I calculated the volume per atom and effective hole mass of 9 crystals of three elements with PBE+U, using VASP, and the table lists the results. Mean atomic masses are taken from the formula of each crystal. They are not calculated results.

| crystal | structure | mean atomic mass (u) | volume per atom (Å³) | hole mass (mₑ) |
|---|---|---|---|---|
| K2LiSb | Cmcm | 51.7 | 36.290 | 1.515 |
| K2AgSb | Cmcm | 77.0 | 35.312 | 1.321 |
| K2CuSb | Cmcm | 65.9 | 33.695 | 1.392 |
| MnCdSe2 | Cm | 81.3 | 28.373 | 0.327 |
| Ag4SO | P-43m | 79.9 | 22.196 | 0.534 |
| TaFeSb | half-Heusler | 119.5 | 17.315 | 0.938 |
| BeCdF4 | Cmmm | 32.9 | 11.677 | 1.587 |
| ZrHf3O8 | Pm-3m | 62.9 | 10.950 | 0.719 |
| CrGaO3 | R3c | 33.9 | 10.184 | 2.166 |

Where one crystal has a higher mean atomic mass than another, its effective hole mass is usually smaller. K2AgSb has a higher mean atomic mass than ZrHf3O8 (77.0 u against 62.9 u), yet its effective hole mass is larger: 1.321 mₑ against 0.719 mₑ. I also find the tendency broken by TaFeSb and Ag4SO. The mean atomic mass of TaFeSb is higher, 119.5 u compared with 79.9 u for Ag4SO, but its effective hole mass is larger, at 0.938 mₑ against 0.534 mₑ. Of the crystals listed, CrGaO3 has the largest effective hole mass, 2.166 mₑ, and MnCdSe2 the smallest, 0.327 mₑ.